The mean nearest-neighbour distance, minimum optical phonon frequency and maximum zone-centre phonon frequency without LO shift in this table come from rigid-ion Morse calculations in LAMMPS 22 Jul 2025 and cover 6 crystals that contain calcium. Mean atomic masses are not from the calculations but from the formulas.

```
crystal     structure  mean atomic mass (u)  mean nearest-neighbour distance (Å)  min. optical phonon at Γ (cm⁻¹)  max. phonon at Γ, no LO shift (cm⁻¹)
BaCaSn2O6        Imm2                 51.08                               2.1528                           -54.18                                   843
SrCa2Zr3O9     P4/mmm                 39.03                               2.2365                           -89.29                                   929
CaZn5O6          P3m1                 38.58                               1.9698                            26.13                                   707
Ca2ZrO4        I4/mmm                 33.63                               2.1166                           -99.41                                   978
SrCa4O5          C2/m                 32.79                               2.3861                           121.69                                   531
Ca3ZrTi2O9      P-3m1                 30.08                               2.0851                          -122.93                                   972
```

Minimum optical phonon frequency ranges from -122.93 cm⁻¹ for Ca3ZrTi2O9 up to 121.69 cm⁻¹ for SrCa4O5. Where the minimum optical phonon frequency is higher, the maximum zone-centre phonon frequency without LO shift is usually lower. One exception is Ca2ZrO4: its minimum optical phonon frequency is higher than that of Ca3ZrTi2O9 (-99.41 cm⁻¹ against -122.93 cm⁻¹), yet its maximum zone-centre phonon frequency without LO shift is higher (978 cm⁻¹ against 972 cm⁻¹). Averaged over the 3 crystals that contain zirconium, the minimum optical phonon frequency is -103.88 cm⁻¹, against 31.21 cm⁻¹ for the rest. I list imaginary phonon frequencies as negative numbers in the table. Any negative entry therefore means the structure is not stable as given.